Computed effective hole mass and minimum direct gap for crystals that contain tungsten

The values below are calculated with LDA in PySCF 2.15.1 and cover the effective hole mass and minimum direct gap of 12 crystals that contain tungsten. The calculations start from structures relaxed with PBE+D3(BJ). The calculations do not produce the mean atomic mass, which follows from the chemical formula.

```
crystal    structure  mean atomic mass (u)  hole mass (mₑ)  minimum direct gap (eV)
WMo3S8          Pmm2                  60.7            0.68                     1.43
WMo3S8         P-6m2                  60.7            0.72                     1.55
WMoS4          P-6m2                  68.0            0.65                     1.51
WMoS4             Pm                  68.0            0.65                     1.59
WMo3TeS7        P3m1                  68.6            1.03                     1.21
W2Mo2SeS7         Pm                  71.9            0.68                     1.45
WMoSeS3           Cm                  75.8            0.69                     1.54
W4Se3S5         P3m1                  94.4            0.74                     0.95
W4Se5S3           Pm                 102.2            0.68                     1.17
WSe2        P6_3/mmc                 113.9            0.67                     1.58
W2TeSe3       P2_1/m                 122.0            0.84                     0.98
WMoTe4            Cm                 131.7            1.21                     0.96
```

A larger minimum direct gap largely goes together with a smaller effective hole mass, though not for every pair of crystals. Compared with WMo3S8 (Pmm2), WMo3S8 (P-6m2) has a larger minimum direct gap (1.55 eV against 1.43 eV) but a larger effective hole mass (0.72 mₑ against 0.68 mₑ), contrary to the trend. The comparison of WMo3TeS7 with W4Se3S5 yields another exception. Here WMo3TeS7 shows the larger minimum direct gap, 1.21 eV against 0.95 eV, and nonetheless its effective hole mass is larger, 1.03 mₑ against 0.74 mₑ. The effective hole mass separates W4Se3S5 (0.74 mₑ) clearly from WMoTe4 (1.21 mₑ), even though their values of minimum direct gap are nearly equal at 0.95 eV and 0.96 eV.

Some of these crystals exist only on paper, and calculations of this kind do not tell whether the others can be made.